Films with (10-10) faces and their calculated surface energy and mean nearest-neighbour distance

For 13 films with (10-10) faces, the surface energy and mean nearest-neighbour distance were obtained from MACE-MPA-0 calculations carried out in MACE 0.3.16, and the results are compiled below.

```
crystal	crystal structure	film	surface energy (J/m²)	mean nearest-neighbour distance (Å)
W2Mo(10-10)	P-3m1	7.7 Å	3.64	2.6373
TiWC2(10-10)	R-3m	4.4 Å	3.35	2.0221
Tc(10-10)	hcp	11.8 Å	2.69	2.6690
Mn3Ir(10-10)	P6_3/mmc	4.5 Å	2.38	2.5242
VP(10-10)	NiAs type	8.0 Å	1.65	2.3350
NiPd(10-10)	R-3m	3.8 Å	1.64	2.4917
CoPd(10-10)	R-3m	6.2 Å	1.62	2.4933
AlIn5N6(10-10)	P31m	10.5 Å	1.34	2.0477
In3Ni2(10-10)	P-3m1	7.7 Å	1.06	2.6035
MnBi(10-10)	NiAs type	7.5 Å	0.70	2.8013
NiS(10-10)	NiAs type	9.0 Å	0.54	2.3463
MgZnSe2(10-10)	P6_3mc	10.8 Å	0.44	2.4612
InSb(10-10)	wurtzite	16.1 Å	0.37	2.8385
```

A clear connection between surface energy and mean nearest-neighbour distance cannot be established from these data.